Calculated mean nearest-neighbour distance, surface energy, band gap and density of states near the Fermi level for films that contain aluminium

VASP calculations at the PBEsol level provide the mean nearest-neighbour distance, surface energy, band gap and density of states near the Fermi level listed here for 17 films that contain aluminium.

```
crystal            crystal structure    film  mean nearest-neighbour distance (Å)  surface energy (J/m²)  band gap (eV)  DOS within 0.2 eV of the Fermi level (states/eV per atom)
Al2SbAs(010)                      Cm  13.2 Å                                2.624                    0.6          0.000                                                        0.4
AlInAs2(10-10)                 P-3m1  10.0 Å                                2.636                    0.7          0.000                                                        0.5
MgAl(10-10)                     R-3m   4.4 Å                                2.824                    0.9          0.000                                                        0.4
AlGaAu(110)             half-Heusler   4.3 Å                                2.602                    1.1          0.000                                                        0.5
MgAl2AgAu2(10-10)              P-3m1  11.6 Å                                2.634                    1.3          0.000                                                        0.3
Al5Ni2(100)                     C2/m   4.4 Å                                2.383                    1.3          0.000                                                        0.6
Ti2Al2CN(010)                   Imm2   6.2 Å                                2.022                    1.4          0.000                                                        0.6
Al3Cu2Ir(100)                   Cmmm   4.2 Å                                2.532                    1.5          0.000                                                        0.4
Y2AlNi2(100)                    Immm   6.2 Å                                2.536                    1.5          0.000                                                        0.8
Al3CoNiCu(010)                  Amm2   6.1 Å                                2.447                    1.7          0.000                                                        0.5
Al3Ni(010)                      Pnma   7.3 Å                                2.377                    1.7          0.000                                                        0.5
TiAl(100)                     P4/nmm   9.8 Å                                2.710                    1.8          0.000                                                        0.9
Al3Ir(010)                      C2/m   4.4 Å                                2.603                    1.8          0.000                                                        0.7
Zr2Al(11-20)                P6_3/mmc   7.3 Å                                2.834                    1.9          0.000                                                        1.3
Al3CoNi2(010)                 P2_1/m   8.0 Å                                2.413                    1.9          0.000                                                        0.5
Al4Co2NiPt(110)               P4/mmm   6.0 Å                                2.455                    2.1          0.000                                                        0.7
AlMoSi(0001)                  P3_212   6.6 Å                                2.567                    2.3          0.000                                                        0.8
```

The highest surface energy in the table belongs to AlMoSi(0001) (2.3 J/m²), the lowest to Al2SbAs(010) (0.6 J/m²). As a rule, a higher density of states near the Fermi level goes with a higher surface energy in this table, though not in every case. Y2AlNi2(100) and Al3CoNi2(010) go against this tendency. The density of states near the Fermi level of Y2AlNi2(100) is higher (0.8 states/eV per atom against 0.5 states/eV per atom), but its surface energy is lower (1.5 J/m² against 1.9 J/m²). Averaged over the 3 crystals that contain cobalt, the surface energy is 1.9 J/m². For the rest it is 1.4 J/m².